### Crystals that contain hafnium, with calculated volume per atom and formation energy

Calculated data: volume per atom and formation energy of 14 crystals that contain hafnium. Method: mBEEF. Program: VASP 6.6.1.

```
crystal     structure  volume per atom (Å³)  formation energy (eV/atom)
ZrHf2VN4         P3m1                 10.81                      -1.521
Zr2HfTiN2        Amm2                 14.77                      -1.307
HfAlIrRu        F-43m                 14.84                      -1.101
La2MgHfO6          R3                 13.02                      -3.667
HfTi5Ga4         P4/m                 16.69                      -0.460
Hf3TaN4        P4/mmm                 11.07                      -1.564
HfNb5B4          P4/m                 12.67                      -0.595
HfZnCu2Se4        I-4                 23.12                      -0.668
HfTiSi          P-62m                 16.78                      -0.723
HfTi5Sn4         P4/m                 19.51                      -0.319
HfTaO4        P-42_1m                 12.02                      -3.187
Hf3TiN4        P4/mmm                 10.93                      -1.814
ZrHf2TaN4        P3m1                 11.19                      -1.603
HfInIrRu        F-43m                 16.24                      -0.681
```

The formation energy follows the volume per atom in most cases. A larger volume per atom tends to mean a higher formation energy. An example that breaks the trend is La2MgHfO6, whose volume per atom of 13.02 Å³ is larger than the 10.81 Å³ of ZrHf2VN4, but whose formation energy of -3.667 eV/atom is lower than the -1.521 eV/atom of ZrHf2VN4. The highest formation energy is that of HfTi5Sn4, at -0.319 eV/atom. The lowest formation energy is that of La2MgHfO6, at -3.667 eV/atom. The 3 crystals that contain tantalum have a mean formation energy of -2.118 eV/atom. The others have a mean formation energy of -1.169 eV/atom.